We calculated the band gap, electron affinity, ionisation energy and mean nearest-neighbour distance of 13 films with (100) faces with r2SCAN, using the unnamed plane-wave code, and collected the results in this table.

| crystal | crystal structure | film | band gap (eV) | electron affinity (eV) | ionisation energy (eV) | mean nearest-neighbour distance (Å) |
|---|---|---|---|---|---|---|
| TiSiO4(100) | Cmmm | 9.4 Å | 1.06 | 6.727 | 7.79 | 1.774 |
| TiO2(100) | Pbcn | 11.3 Å | 2.90 | 5.204 | 8.10 | 1.846 |
| Mg2SnO4(100) | Pbam | 5.2 Å | 2.58 | 4.299 | 6.88 | 1.949 |
| MgZn2Hg2Te5(100) | I-4m2 | 6.7 Å | 1.18 | 3.969 | 5.15 | 2.692 |
| ThSbTe(100) | P4/nmm | 8.8 Å | 0.56 | 3.858 | 4.42 | 3.142 |
| Li3SbO4(100) | I4/mmm | 6.2 Å | 2.14 | 3.761 | 5.90 | 1.976 |
| Lu4S5O(100) | C2 | 4.9 Å | 2.58 | 3.013 | 5.59 | 2.453 |
| Ba2MgAs2(100) | Cmc2_1 | 9.1 Å | 0.83 | 2.458 | 3.29 | 2.849 |
| Ba2CoAg2Se2O2(100) | I4/mmm | 4.0 Å | 0.35 | 2.229 | 2.58 | 2.349 |
| Sc4AlN5(100) | I4/m | 3.5 Å | 1.80 | 2.183 | 3.98 | 2.047 |
| SrTiO3(100) | I4/mcm | 5.5 Å | 3.54 | 2.170 | 5.71 | 1.960 |
| ZrO2(100) | P4_2/nmc | 21.7 Å | 4.03 | 1.997 | 6.03 | 2.048 |
| K2Na3Cl5(100) | I4/mmm | 8.4 Å | 5.07 | 1.223 | 6.30 | 2.824 |

- The highest ionisation energy in the table belongs to TiO2(100), at 8.10 eV, and the lowest ionisation energy belongs to Ba2CoAg2Se2O2(100), at 2.58 eV.
- Crystals with a higher ionisation energy tend to have a smaller mean nearest-neighbour distance.
- K2Na3Cl5(100) doesn't follow this tendency: its ionisation energy is higher than that of Sc4AlN5(100) (6.30 eV against 3.98 eV), yet its mean nearest-neighbour distance is larger (2.824 Å against 2.047 Å).
- The 3 crystals that contain titanium have a mean ionisation energy of 7.20 eV, the others one of 5.01 eV.